This table shows the distance to the site's neighbours and change in volume per atom of 16 point defects in crystals that contain selenium. None of the values is measured: all were calculated in VASP with rev-vdW-DF2.

| crystal | crystal structure | defect | mean distance to neighbours (Å) | change in volume (%) |
|---|---|---|---|---|
| GaSe | P-6m2 | 25% Ir | 2.47 | -9.8 |
| AlInTeSe | P3m1 | Co-doped, cell of 32 atoms | 2.40 | -3.3 |
| SnSe2 | CdI2 type | Ti-doped, cell of 27 atoms | 2.61 | -1.6 |
| WMoTe2Se2 | P3m1 | 12.5% P | 2.42 | -1.1 |
| W2SeS3 | P2_1/m | 8.33% N | 2.01 | -1.1 |
| W2Se3S | P3m1 | 16.7% As | 2.62 | -1.0 |
| Ga2TeSe | P-6m2 | Sb-doped, cell of 32 atoms | 2.63 | -0.9 |
| Mo4Te3Se3S2 | P3m1 | Bi-doped, cell of 36 atoms | 2.91 | 0.0 |
| NbSe2 | P-6m2 | Sb-doped, cell of 36 atoms | 2.91 | 0.0 |
| Se5S | P1 | 4% Sb | 2.68 | 0.1 |
| Ga4Se3S | P3m1 | 12.5% Hg | 2.70 | 0.2 |
| InSe | P-6m2 | Cl-doped, cell of 32 atoms | 2.76 | 0.4 |
| NbW3SeS7 | P3m1 | As-doped, cell of 36 atoms | 2.67 | 0.5 |
| PtTeSe | P3m1 | Al-doped, cell of 27 atoms | 2.65 | 1.0 |
| GaIn3Se2S2 | Pm | 25% Br | 2.87 | 1.3 |
| WTeSe | P-6m2 | Bi-doped, −0.5% biaxial strain in the (0001) plane, cell of 24 atoms | 3.06 | 5.7 |

Among the crystals in the table, Bi-doped WTeSe has the largest distance to the site's neighbours (3.06 Å), and W2SeS3 with 8.33% N has the smallest distance to the site's neighbours (2.01 Å). There is a tendency in the table for the distance to the site's neighbours to be larger where the change in volume per atom is larger. Al-doped PtTeSe and Bi-doped Mo4Te3Se3S2 are one example that goes against this tendency. Al-doped PtTeSe has the larger change in volume per atom (1.0 % against 0.0 %), but its distance to the site's neighbours is smaller: 2.65 Å against 2.91 Å. The same kind of exception appears for As-doped NbW3SeS7 and Sb-doped NbSe2. Although the change in volume per atom of As-doped NbW3SeS7 (0.5 %) is larger than that of Sb-doped NbSe2 (0.0 %), the distance to the site's neighbours of As-doped NbW3SeS7 (2.67 Å) is smaller than that of Sb-doped NbSe2 (2.91 Å).